Calculated elastic constant C33, lattice parameter c and volume per atom of crystals of space group P4/mmm

Calculations with optB88-vdW in CP2K gave the elastic constant C33, lattice parameter c and volume per atom shown here. The set covers 6 crystals of space group P4/mmm.

| crystal | C33 (GPa) | c (Å) | volume per atom (Å³) |
|---|---|---|---|
| NbMo3 | 422 | 6.4197 | 16.462 |
| SnPbTeS | 113 | 6.2843 | 31.523 |
| KCuF2 | 100 | 4.9346 | 15.396 |
| HfTiC2 | 510 | 4.4984 | 11.456 |
| TiTaC2 | 628 | 4.4028 | 10.713 |
| TaVC2 | 690 | 4.3347 | 10.261 |

A larger volume per atom usually goes with a lower elastic constant C33 in this table. Not all pairs follow the trend. NbMo3 has a larger volume per atom than KCuF2 (16.462 Å³ vs. 15.396 Å³). Its elastic constant C33 is higher, though: 422 GPa vs. 100 GPa.